## Nickel-doped crystals and their change in volume per atom, density of states near the Fermi level and distance to the site's neighbours

This table gives change in volume per atom, density of states near the Fermi level and distance to the site's neighbours for 14 nickel-doped crystals. The values are not measured. They were calculated with PBEsol, using the unnamed plane-wave code.

| crystal | crystal structure | defect | change in volume (%) | DOS within 0.4 eV of the Fermi level (states/eV per atom) | mean distance to neighbours (Å) |
|---|---|---|---|---|---|
| Co3Si | P6_3/mmc | Ni-doped, cell of 24 atoms | 0.19 | 1.334 | 2.43 |
| Hf2Cu | I4/mmm | Ni-doped, −0.8% biaxial strain in the (001) plane, cell of 27 atoms | -0.42 | 0.568 | 2.89 |
| Pt2Si3 | P6_3/mmc | Ni-doped, cell of 40 atoms | -1.19 | 0.291 | 2.41 |
| TaCo3 | Cu3Au type | Ni-doped, cell of 32 atoms | 0.11 | 1.054 | 2.54 |
| HfTiSi4 | F222 | Ni-doped, cell of 36 atoms | 0.06 | 0.443 | 2.83 |
| W | bcc | Ni-doped, cell of 32 atoms | -0.77 | 0.542 | 2.72 |
| CuSn | NiAs type | Ni-doped, cell of 32 atoms | -0.77 | 0.301 | 2.59 |
| Au5Sn | R32 | Ni-doped, cell of 24 atoms | -2.49 | 0.416 | 2.83 |
| Pt2Ge | P-62m | Ni-doped, cell of 27 atoms | -0.92 | 0.250 | 2.75 |
| Ru | fcc | Ni-doped, cell of 27 atoms | -0.68 | 1.008 | 2.66 |
| Ti2Si3Ge | C222 | Ni-doped, cell of 24 atoms | 0.04 | 0.532 | 2.80 |
| AlPt3 | I4/mcm | Ni-doped, cell of 32 atoms | -0.91 | 0.571 | 2.70 |
| AlCu | C2/m | Ni-doped, cell of 30 atoms | -0.54 | 0.206 | 2.55 |
| ZrTiSi4 | Amm2 | Ni-doped, cell of 30 atoms | -0.78 | 0.289 | 2.62 |

The distance to the site's neighbours is largest for Ni-doped Hf2Cu, at 2.89 Å, and smallest for Ni-doped Pt2Si3, at 2.41 Å. In this table, the distance to the site's neighbours and the change in volume per atom show no clear relation.